We used Quantum ESPRESSO with PBEsol to calculate the ionisation energy, electron affinity and minimum direct gap of 10 films with (110) faces that contain sulfur, and the table summarizes what came out.

| crystal | crystal structure | film | ionisation energy (eV) | electron affinity (eV) | minimum direct gap (eV) |
|---|---|---|---|---|---|
| Li2S(110) | antifluorite | 4.0 Å | 5.236 | 1.794 | 3.5 |
| CuBS2(110) | I-42d | 3.5 Å | 5.878 | 3.772 | 2.1 |
| BaSrS2(110) | – | 8 Å, Ba at the surface | 3.575 | 1.506 | 2.1 |
| GeS2(110) | I-42d | 5.9 Å | 6.588 | 4.642 | 2.0 |
| LaSO(110) | Cmce | 10.7 Å | 3.532 | 1.792 | 1.9 |
| SrSnS2(110) | – | 8 Å, Sn at the surface | 5.246 | 4.271 | 1.0 |
| TiSnS4(110) | Imma | 10.0 Å | 6.211 | 5.380 | 0.8 |
| HgS(110) | zinc blende | 8.3 Å | 5.530 | 4.860 | 0.7 |
| PdPtS2(110) | Pmm2 | 9.0 Å | 5.491 | 5.308 | 0.3 |
| NiS2(110) | Pa-3 | 3.9 Å | 5.480 | 5.314 | 0.2 |

TiSnS4(110) stands out with the largest electron affinity, 5.380 eV, whereas the smallest value, 1.506 eV, is found for BaSrS2(110). The minimum direct gap and the electron affinity broadly move in opposite directions: a larger minimum direct gap usually comes with a smaller electron affinity.

A counterexample is CuBS2(110), whose minimum direct gap (2.1 eV) is larger than that of LaSO(110) (1.9 eV) but whose electron affinity (3.772 eV) is larger than the value for LaSO(110) (1.792 eV). The same holds for TiSnS4(110) relative to PdPtS2(110), where the minimum direct gap is larger for TiSnS4(110) (0.8 eV versus 0.3 eV) while the electron affinity is larger for TiSnS4(110), at 5.380 eV against 5.308 eV.